**Band gap and volume per atom for a set of crystals of space group C2/m that contain selenium**

For 8 crystals of space group C2/m that contain selenium, the band gap and volume per atom below were calculated with PBE in VASP 6.6.1.

```
crystal,band gap (eV),volume per atom (Å³)
MgBiSbSe4,1.01,28.23
TiTlPSe5,0.89,30.20
Pb8Te7Se,0.77,34.72
MnSbSe2I,0.51,27.99
SnPb5Se2S4,0.28,27.72
Pd3BiSbSe2,0.00,21.95
Ni5Se8,0.00,17.79
Ga2In3Te3Se2,0.00,27.21
```

Where the volume per atom is larger, the band gap tends to be larger as well. The tendency does not hold for Pb8Te7Se against MgBiSbSe4. With a volume per atom of 34.72 Å³ against 28.23 Å³, Pb8Te7Se still has a band gap of 0.77 eV, which is smaller than the 1.01 eV of MgBiSbSe4. MgBiSbSe4 and SnPb5Se2S4 nearly match in volume per atom (28.23 Å³, 27.72 Å³). In band gap they clearly do not (1.01 eV, 0.28 eV).